### Table of maximum shift of a host atom and outward shift of the neighbours for point defects in crystals that contain antimony

The table below lists the maximum shift of a host atom and outward shift of the neighbours of 6 point defects in crystals that contain antimony, calculated with PBEsol in the unnamed code.

| crystal | crystal structure | defect | max. shift of a host atom (Å) | mean outward shift of neighbours (Å) |
|---|---|---|---|---|
| CdSbO3 | R3 | Cd vacancy (site 2 of 2), cell of 29 atoms | 0.370 | 0.2 |
| Ga6SbAsP4 | C222 | P-on-Ga antisite (next to 4 P), cell of 48 atoms | 0.077 | 0.0 |
| GaInSb2 | R3m | Ga-on-In antisite (site 2 of 2), cell of 32 atoms | 0.157 | -0.1 |
| AlIn6Sb7 | R3 | Sb vacancy (site 3 of 3), cell of 41 atoms | 0.583 | -0.3 |
| Ga6Sb3As2P | Cm | Ga vacancy (site 2 of 6), cell of 23 atoms | 0.447 | -0.3 |
| AlGaInSb3 | Cm | Ga vacancy, cell of 35 atoms | 0.514 | -0.4 |

Crystals with a larger maximum shift of a host atom mostly have a smaller outward shift of the neighbours. For the Cd vacancy in CdSbO3 (maximum shift of a host atom 0.370 Å, outward shift of the neighbours 0.2 Å) and the P-on-Ga antisite in Ga6SbAsP4 (maximum shift of a host atom 0.077 Å, outward shift of the neighbours 0.0 Å), the tendency fails: the larger maximum shift of a host atom belongs to the Cd vacancy in CdSbO3, yet its outward shift of the neighbours is larger.